What follows is a table of 10 crystals that contain indium together with their density and density of states near the Fermi level. The values are not measured but calculated, using LDA as implemented in CP2K. Measured volumes are usually a little larger than those from LDA, so densities from LDA tend to be slightly too high.

| crystal | density (g/cm³) | DOS within 0.2 eV of the Fermi level (states/eV per atom) |
|---|---|---|
| InCuH2O2 (C2) | 5.4 | 0.0 |
| AlIn2Sb2N (I-4m2) | 5.7 | 0.3 |
| In4Te3S3 (C2/m) | 5.9 | 0.2 |
| GaInSe3 (R32) | 6.1 | 0.1 |
| Ti2InC (P6_3/mmc) | 6.5 | 0.3 |
| In3Te4 (R-3m) | 6.9 | 0.2 |
| YIn (CsCl type) | 6.9 | 0.5 |
| InSn (P3m1) | 7.6 | 0.5 |
| In2Cu (antifluorite) | 8.1 | 0.3 |
| InTl (R-3m) | 10.1 | 0.4 |

The density of states near the Fermi level broadly follows the density, so that crystals whose density is higher tend to have a density of states near the Fermi level that is higher too. A departure from this tendency is seen for In3Te4 and AlIn2Sb2N. Of the two, In3Te4 has the higher density, 6.9 g/cm³ compared with 5.7 g/cm³, whereas its density of states near the Fermi level, 0.2 states/eV per atom, is lower than the 0.3 states/eV per atom of AlIn2Sb2N. The densities range from 5.4 g/cm³ for InCuH2O2 up to 10.1 g/cm³ for InTl.